All formation energy and lattice parameter c values in the following table come from optB88-vdW calculations in VASP. The table covers 6 crystals of space group I-4.

```
crystal      formation energy (eV/atom)   c (Å)
Na2BeSnS4                         -1.06   8.993
Li2BeSnS4                         -1.14  10.256
BeAg2SnS4                         -0.58  10.408
BeAu2SnS4                         -0.42  10.598
NaGa2AgTe4                        -0.39  11.832
AlGaCuAgTe4                       -0.29  12.514
```

I see a tendency for lattice parameter c and formation energy to go up together, with some exceptions. Not every pair fits. The formation energy of Li2BeSnS4 is lower than that of Na2BeSnS4 (-1.14 eV/atom against -1.06 eV/atom), although the lattice parameter c of Li2BeSnS4 is larger (10.256 Å against 8.993 Å).